**Table of formation energy, degree of spin polarisation near the Fermi level and net spin moment per atom for crystals of space group Cmmm**

Calculations with LDA in VASP gave the formation energy, degree of spin polarisation near the Fermi level and net spin moment per atom of 6 crystals of space group Cmmm, which the table reports.

| crystal | formation energy (eV/atom) | degree of spin polarisation (%) | net moment per atom (μB) |
|---|---|---|---|
| VCrO4 | −2.51 | 62 | 0.48 |
| VFeO4 | −2.23 | 57 | 0.24 |
| MoSnO4 | −2.03 | 57 | 0.28 |
| CoCu3 | 0.12 | 48 | 0.31 |
| Cr4CN3 | −0.44 | 23 | 0.61 |
| FeRu | 0.35 | 10 | 1.33 |

In the table, the formation energy of FeRu (0.35 eV/atom) is the highest, and that of VCrO4 (−2.51 eV/atom) the lowest. Ordering the crystals by degree of spin polarisation near the Fermi level shows that the formation energy is generally lower where the degree of spin polarisation near the Fermi level is higher. CoCu3 and Cr4CN3 depart from this tendency. The degree of spin polarisation near the Fermi level of CoCu3 is higher (48 % against 23 %), but its formation energy is higher (0.12 eV/atom against −0.44 eV/atom).